### Table of band gap and ionisation energy for films that contain zinc

We calculate the band gap and ionisation energy of 16 films that contain zinc. We use revPBE and run the calculations in GPAW. The table below shows the results. All structures are first relaxed with PBEsol. Only then do we compute the values.

```
crystal             crystal structure                    film  band gap (eV)  ionisation energy (eV)
ZnCdTeSe(11-20)                  P3m1                   8.5 Å           1.75                   5.344
Zn4SeS3(11-20)                   P3m1                   3.8 Å           3.31                   5.997
Zn2PI(11-20)                      R3m                   4.0 Å           2.78                   5.695
MgZnSe2(11-20)                      –  8 Å, Se at the surface           2.56                   5.953
ZnHgSe2(11-20)                   P3m1                   8.3 Å           1.38                   5.508
Mg2Zn2TeSe3(11-20)                  –  8 Å, Te at the surface           2.51                   5.847
CdZnS2(11-20)                    P3m1                   7.9 Å           2.30                   6.103
MgZn2CdS4(11-20)                 P3m1                   3.9 Å           3.19                   6.253
MgZnO2(11-20)                    P3m1                   4.9 Å           2.33                   5.576
Zn2TeS(11-20)                     R3m                   8.1 Å           2.00                   5.386
ZnSnTeC(11-20)                    R3m                   7.6 Å           0.47                   4.681
MgZnHgS3(11-20)                  P3m1                   7.9 Å           1.98                   5.997
MgZn2HgS4(11-20)                 P3m1                   9.8 Å           1.95                   5.854
MgZnCdTe3(10-10)               P6_3mc                   7.7 Å           1.84                   5.264
ZnHgS2(11-20)                    P3m1                   7.9 Å           1.69                   5.824
Mg2ZnS3(11-20)                  P-3m1                   9.1 Å           1.16                   4.899
```

The ionisation energy ranges from 4.681 eV for ZnSnTeC(11-20) to 6.253 eV for MgZn2CdS4(11-20). Crystals with a larger band gap mostly have a higher ionisation energy as well.

An exception is Zn2PI(11-20) against MgZnHgS3(11-20). Its band gap is larger (2.78 eV against 1.98 eV), yet its ionisation energy is lower (5.695 eV against 5.997 eV). MgZnO2(11-20) and MgZn2HgS4(11-20) also break the trend. MgZnO2(11-20) has the larger band gap, 2.33 eV against 1.95 eV. Yet its ionisation energy is lower than that of MgZn2HgS4(11-20), 5.576 eV against 5.854 eV.